### Calculated mean nearest-neighbour distance and elastic constant C13 of crystals of space group I4/mmm

Listed are 8 crystals of space group I4/mmm together with their mean nearest-neighbour distance and elastic constant C13. The numbers come from calculations with PBE+D3(BJ), run in CP2K.

```
crystal,mean nearest-neighbour distance (Å),C13 (GPa)
InPb2,3.3940,38.78
In,3.3144,38.70
Sn,3.3009,46.95
Al3Sb,2.9259,61.67
Bi2TeO2,2.5765,46.14
Bi2SeO2,2.5378,43.47
Bi2SO2,2.5056,43.42
LaC2,1.7365,24.29
```

Of all entries, Al3Sb has the highest elastic constant C13 (61.67 GPa) and LaC2 has the lowest elastic constant C13 (24.29 GPa). In this table the elastic constant C13 and the mean nearest-neighbour distance show no clear relation to each other.